## Table of volume per atom, formation energy and density: crystals that contain silver

We calculated volume per atom, formation energy and density for 10 crystals that contain silver with PET-OMat-S, running UPET 0.3.1. The values follow. The mean atomic mass column follows directly from each formula.

| crystal | structure | volume per atom (Å³) | formation energy (eV/atom) | mean atomic mass (u) | density (g/cm³) |
|---|---|---|---|---|---|
| Rb4AgCl5 | Immm | 33.83 | −1.75 | 62.7 | 3.08 |
| InAgSeS | R-3m | 21.65 | −0.34 | 83.4 | 6.40 |
| AgAuPdSn | Pmn2_1 | 18.25 | −0.22 | 132.5 | 12.05 |
| Rb3AgAu2C6N6 | P-1 | 27.58 | −0.16 | 50.8 | 3.06 |
| In3NiAg | P3m1 | 20.61 | −0.06 | 102.2 | 8.23 |
| TiAl4Ag2Mo | P4/mmm | 15.97 | −0.01 | 58.4 | 6.08 |
| Ag2As2Te2SeS3 | Cm | 28.24 | 0.02 | 79.6 | 4.68 |
| Hf2Ag | Cmmm | 20.35 | 0.10 | 155.0 | 12.64 |
| Cu2AgRh | P3m1 | 13.99 | 0.13 | 84.5 | 10.03 |
| AgPt | CsCl type | 16.65 | 0.16 | 151.5 | 15.11 |

The largest volume per atom is that of Rb4AgCl5, at 33.83 Å³, and the smallest is that of Cu2AgRh, at 13.99 Å³. Volume per atom and density tend to move in opposite directions in this table. An exception is Hf2Ag. Its volume per atom, 20.35 Å³, is larger than that of TiAl4Ag2Mo, 15.97 Å³, but its density, 12.64 g/cm³, is higher than the 6.08 g/cm³ of TiAl4Ag2Mo. Hf2Ag is denser than TiAl4Ag2Mo despite a larger volume per atom. Its atoms are heavier on average, at 155.0 u against 58.4 u, and that accounts for the difference. Density values of 15.11 g/cm³ for AgPt and 10.03 g/cm³ for Cu2AgRh give another exception: the density of AgPt is higher, although its volume per atom is larger (16.65 Å³ against 13.99 Å³). Heavier atoms explain why AgPt is denser than Cu2AgRh even with a larger volume per atom. Its mean atomic mass is 151.5 u, against 84.5 u for Cu2AgRh.